We calculated the volume per atom and formation energy of 10 crystals that contain nickel with PBEsol, using Quantum ESPRESSO, and collected the results in the table.

| crystal | structure | volume per atom (Å³) | formation energy (eV/atom) |
|---|---|---|---|
| Ni2HN | P-4m2 | 8.04 | 0.08 |
| FeCoNi2 | P4/mmm | 10.58 | -0.06 |
| FeNi3 | Pmmm | 10.59 | -0.05 |
| Co3Ni3Pt2 | P4mm | 11.68 | -0.07 |
| MnFe3NiPt | Pm | 11.68 | 0.03 |
| Ni7PdSi8 | Cm | 12.18 | -0.57 |
| Ba2NiPtO6 | P3m1 | 14.10 | -1.69 |
| In2Ni3Au | I4mm | 15.54 | -0.05 |
| Li2HfNiS4 | P2/m | 16.38 | -1.18 |
| NiSb | zinc blende | 22.26 | 0.24 |

The volume per atom does not follow the formation energy in any clear way here.